# Density of states near the Fermi level, density and volume per atom across a set of crystals that contain tin

The table below collects the density of states near the Fermi level, density and volume per atom of 16 crystals that contain tin, all of them calculated with PBE in VASP 6.6.1.

\begin{tabular}{lrrrr}
\hline
crystal & structure & DOS within 0.2 eV of the Fermi level (states/eV per atom) & density (g/cm³) & volume per atom (Å³) \\
\hline
ZnSn2O3 & Immm & 0.131 & 6.0 & 16.09 \\
ZnSnO2 & P-6m2 & 0.193 & 5.7 & 15.85 \\
Cu2AgSn & F-43m & 0.233 & 8.9 & 16.48 \\
Al2AgPdSn2 & P-6m2 & 0.337 & 6.7 & 20.92 \\
LuPtSn & P-62m & 0.346 & 12.7 & 21.28 \\
MoGeSnC & P3m1 & 0.361 & 6.6 & 18.77 \\
CrCu2SnS4 & I-42m & 0.383 & 4.3 & 20.68 \\
Y2GaSn2Bi & Amm2 & 0.401 & 7.2 & 26.75 \\
NiCuSn2 & P-6m2 & 0.403 & 8.1 & 18.38 \\
NiCu2Sn & Cmcm & 0.464 & 9.0 & 14.00 \\
GeSn & C2/m & 0.465 & 6.7 & 23.83 \\
AuRhSn2 & P-3m1 & 0.472 & 10.5 & 21.29 \\
CuPdSnBi & Pmm2 & 0.472 & 9.6 & 21.54 \\
Ti3Ge2SnC2 & P3m1 & 0.506 & 5.1 & 17.68 \\
Mn3Fe3Sn2N2 & P-4m2 & 0.843 & 8.3 & 11.99 \\
V3Sn & P6\_3/mmc & 1.335 & 7.2 & 15.64 \\
\hline
\end{tabular}

Among these crystals the volume per atom is largest for Y2GaSn2Bi, at 26.75 Å³, and smallest for Mn3Fe3Sn2N2, at 11.99 Å³. The volume per atom and the density of these crystals do not appear to be related in any clear way. Density follows directly from two quantities: the mean atomic mass and the volume per atom. Their ratio, taken in u per Å³ and multiplied by 1.6605, yields the density in g/cm³.